Calculations with HSEsol in VASP gave the band gaps listed here for 6 crystals that contain carbon. Structures used here come from an earlier relaxation with r2SCAN. No calculation is needed for the mean atomic mass, which follows from the formula.

| crystal | structure | band gap (eV) | mean atomic mass (u) |
|---|---|---|---|
| Sc3C2F | P-3m1 | 1.16 | 29.6 |
| SiC | zinc blende | 2.17 | 20.0 |
| CN | Pnnm | 5.18 | 13.0 |
| ZrSi2C3 | P3m1 | 0.62 | 30.6 |
| SiC | wurtzite | 3.07 | 20.0 |
| TiNbCN | R3m | 0.00 | 41.7 |

Of all entries, CN has the largest band gap (5.18 eV) and TiNbCN the smallest (0.00 eV). Across the table, the band gap tends to be smaller in crystals whose mean atomic mass is higher.